## Maximum atomic spin moments of crystals that contain cobalt

For 9 crystals that contain cobalt, the maximum atomic spin moments were calculated with HSEsol using the unnamed plane-wave code, and the results are given below. The crystal structures had been relaxed with PBEsol before these calculations. The mean atomic mass was not a result of the calculations. It followed directly from the formula.

| crystal | max. spin moment of an atom (μB) | mean atomic mass (u) |
|---|---|---|
| Cr2CoO4 (spinel) | 2.45 | 32 |
| MgCd2CoO4 (Cm) | 2.44 | 47 |
| MgCoHg2O4 (Cm) | 2.44 | 69 |
| Co3O4 (Fd-3m) | 2.42 | 34 |
| MgCoSn2O4 (Cm) | 2.39 | 48 |
| CaCoO2 (P4/mmm) | 2.23 | 33 |
| CaCoNiGe2 (I-4m2) | 1.56 | 61 |
| ZnCoPb2S4 (P4/mmm) | 1.06 | 83 |
| CoHgPb2O4 (P4/mmm) | 0.22 | 92 |

Of all entries, the maximum atomic spin moment of Cr2CoO4 was largest (2.45 μB), and that of CoHgPb2O4 was smallest (0.22 μB). Mean atomic mass and maximum atomic spin moment tended to move in opposite directions: where the mean atomic mass was higher, the maximum atomic spin moment was mostly smaller. MgCoHg2O4 was an exception when compared with CaCoO2. Its mean atomic mass was higher, 69 u against 33 u, and yet its maximum atomic spin moment was larger, 2.44 μB against 2.23 μB.